Crystals of three elements: mean nearest-neighbour distance and density

For this exercise we computed the mean nearest-neighbour distance and density of 10 crystals of three elements with PET-MAD-S 1.6, using UPET 0.3.1, and collected the results in the following table. The column with the mean atomic mass is derived from the formula and does not come from the calculations.

| crystal | structure | mean nearest-neighbour distance (Å) | mean atomic mass (u) | density (g/cm³) |
|---|---|---|---|---|
| Hf2HC | R-3m | 2.28 | 92.50 | 12.54 |
| HfTiSi2 | Cmmm | 2.63 | 70.63 | 7.35 |
| GaIn2N3 | Cmcm | 2.05 | 56.90 | 7.01 |
| TiVGe2 | Immm | 2.57 | 61.02 | 6.69 |
| Y3AlN4 | I4/mmm | 2.20 | 43.72 | 5.29 |
| Ti5NbO12 | C2/m | 1.95 | 29.12 | 4.54 |
| Rb6IBr5 | C2/m | 3.58 | 86.60 | 3.89 |
| TiAlN2 | I-42d | 1.92 | 25.72 | 3.76 |
| Cs2NaCl3 | P-3m1 | 3.19 | 65.86 | 3.18 |
| K2MoO4 | C2/m | 2.03 | 34.02 | 3.12 |

As a rule, though not without exceptions, the crystals whose mean nearest-neighbour distance is larger are also those whose mean atomic mass is higher. Not every pair follows the trend. Compare Cs2NaCl3 and Hf2HC: the mean nearest-neighbour distance is 3.19 Å for Cs2NaCl3 and 2.28 Å for Hf2HC, while the mean atomic mass is 65.86 u and 92.50 u, so here the mean atomic mass is lower for the crystal whose mean nearest-neighbour distance is larger.